The following table gives calculated values of density and volume per atom for 10 crystals that contain beryllium. The calculations were carried out in VASP at the PBE level. No calculation was needed for the mean atomic mass, which is obtained directly from the chemical formula.

| crystal | structure | density (g/cm³) | volume per atom (Å³) | mean atomic mass (u) |
|---|---|---|---|---|
| BeHgS2 | P4/mmm | 6.333 | 17.94 | 68.43 |
| BeCd2HgTe4 | Pm | 6.035 | 32.50 | 118.10 |
| ZnBe3Te3S | R3m | 4.774 | 22.06 | 63.41 |
| BeCdSeS | Cm | 4.532 | 21.29 | 58.11 |
| Zn2BeTeS2 | Imm2 | 4.372 | 20.99 | 55.25 |
| LiBe2AgP2 | P4mm | 3.913 | 13.78 | 32.46 |
| Be3CuO4 | Amm2 | 3.783 | 8.48 | 19.32 |
| BeO | rock salt | 3.420 | 6.07 | 12.51 |
| BeGeP2 | R3m | 3.339 | 17.85 | 35.90 |
| Mg3BeO4 | Cm | 2.803 | 10.80 | 18.24 |

As a rule, though not without exceptions, the crystals with a higher mean atomic mass are also those with a larger volume per atom. An exception to the trend appears when BeHgS2 is compared with BeCdSeS. The mean atomic mass of BeHgS2, 68.43 u, is higher than that of BeCdSeS, 58.11 u, and still its volume per atom is smaller, 17.94 Å³ against 21.29 Å³. The volume per atom spans a range from 6.07 Å³ for BeO up to 32.50 Å³ for BeCd2HgTe4. For the 3 crystals that contain oxygen, the mean volume per atom is 8.45 Å³, and for all other crystals in the table it is 20.92 Å³.